The electron affinity and band gap shown here for 15 films that contain gallium were obtained by calculation, with PBE as the method and Quantum ESPRESSO as the program.

| crystal | crystal structure | film | electron affinity (eV) | band gap (eV) |
|---|---|---|---|---|
| Al2Ga3N5(110) | – | 8 Å, Al at the surface | 3.885 | 1.432 |
| AlGaO3(11-20) | R3c | 9.9 Å | 4.895 | 2.175 |
| Ga2O3(10-11) | R-3c | 6.3 Å | 5.162 | 2.428 |
| Ga2AsP(110) | Pmc2_1 | 10.3 Å | 3.828 | 1.242 |
| AlGa2As2P(11-20) | P3m1 | 10.0 Å | 4.274 | 0.897 |
| Sc2GaN3(010) | Immm | 9.0 Å | 3.073 | 0.994 |
| Ga3SbAsP(100) | Imm2 | 4.1 Å | 3.873 | 0.844 |
| Al5GaAs4P2(010) | Cm | 18.0 Å | 4.290 | 0.990 |
| Ga3B2N5(110) | – | 8 Å, B at the surface | 5.030 | 1.011 |
| GaIn5P6(10-10) | P31m | 12.5 Å | 4.036 | 1.171 |
| Ga5As4P(11-20) | R3m | 8.1 Å | 3.913 | 1.113 |
| Ga4SbAsP2(100) | – | 8 Å, Sb at the surface | 3.757 | 1.398 |
| Ga3In2P5(010) | Cm | 6.0 Å | 4.723 | 0.594 |
| GaInAsN(11-20) | R3m | 7.4 Å | 4.381 | 0.209 |
| Al2GaInN4(010) | Cm | 6.5 Å | 4.026 | 1.578 |

We see no systematic link between the electron affinity and the band gap among these crystals. The electron affinity spans from 3.073 eV for Sc2GaN3(010) up to 5.162 eV for Ga2O3(10-11).